Listed below are 7 crystals of space group Immm together with their longitudinal speed of sound, volume per atom, Debye temperature and Young's modulus, as obtained from calculations with SevenNet-l3i5 in SevenNet.

```
crystal     longitudinal speed of sound (km/s)  volume per atom (Å³)  elastic Debye temperature (K)  Young's modulus (GPa)
Sc4InN5                                   8.23                11.833                         690.30                    290
Hf2TiC3                                   6.81                11.830                         600.08                    429
Hf2SiSnO8                                 6.63                11.462                         528.17                    253
Mg3ZnF8                                   6.60                11.540                         531.15                    117
Al3GaTe3Se                                3.97                24.062                         271.32                     73
Sr2PdSe3                                  3.74                27.924                         215.84                     52
Pb5Se4S                                   3.12                29.473                         180.13                     57
```

The crystals Hf2TiC3 and Sr2PdSe3 mark the two ends of the range in Young's modulus, with 429 GPa and 52 GPa, respectively. In general, the Young's modulus is higher where the longitudinal speed of sound is higher. Against this tendency, Sc4InN5 has a higher longitudinal speed of sound than Hf2TiC3 (8.23 km/s and 6.81 km/s) but a lower Young's modulus (290 GPa and 429 GPa). Taken as a group, the 3 crystals that contain selenium have a mean Young's modulus of 61 GPa, against 272 GPa for the rest of the table.